Results for point defects in crystals that contain sulfur: change in volume per atom, maximum gap near the Fermi level and distance to the site's neighbours

Each of the 12 point defects in crystals that contain sulfur in the table has been treated with GFN1-xTB in tblite 0.8.0, and the change in volume per atom, maximum gap near the Fermi level and distance to the site's neighbours given there are the results of these calculations.

```
crystal    crystal structure                                                                defect  change in volume (%)  max. gap near the Fermi level (eV)  mean distance to neighbours (Å)
WMo3S8                  Pmm2                                             N-doped, cell of 24 atoms                 -1.29                                0.25                           1.9983
TiS2                I4_1/amd                                            Zr-doped, cell of 24 atoms                  2.10                                0.28                           2.4802
W2SeS3                 P-3m1                                                              4.17% As                 -1.08                                0.51                           2.5201
W3MoS8                  Imm2                                             V-doped, cell of 24 atoms                 -1.88                                0.50                           2.3665
WMo3Se5S3               P3m1                                                              6.67% As                 -1.86                                0.84                           2.5744
WS2                 P6_3/mmc                                            Nb-doped, cell of 24 atoms                 -0.84                                1.44                           2.4306
W4Se7S                  P3m1                                            As-doped, cell of 36 atoms                 -1.79                                0.47                           2.5312
Mo4Se5S3                  Pm                                                                10% As                 -3.67                                0.60                           2.6201
WMoSe2S2                P3m1  Cl-doped, +1.5% biaxial strain in the (0001) plane, cell of 24 atoms                 -0.04                                1.01                           2.5307
WSeS                   P-6m2                                                              8.33% Cl                 -0.15                                0.33                           2.6576
Mo2SeS3                 P3m1                                            As-doped, cell of 24 atoms                 -2.53                                0.86                           2.6042
WMo2Se3S3                 Cm                                                               16.7% P                 -1.81                                0.84                           2.4735
```

Ordering the crystals by distance to the site's neighbours does not bring any clear order into their values of change in volume per atom. The largest distance to the site's neighbours in the table, 2.6576 Å, belongs to WSeS with 8.33% Cl, whereas N-doped WMo3S8 has the smallest, 1.9983 Å. Between Zr-doped TiS2 and WMo2Se3S3 with 16.7% P, the distance to the site's neighbours hardly differs (2.4802 Å compared with 2.4735 Å), while the change in volume per atom differs markedly (2.10 % compared with -1.81 %).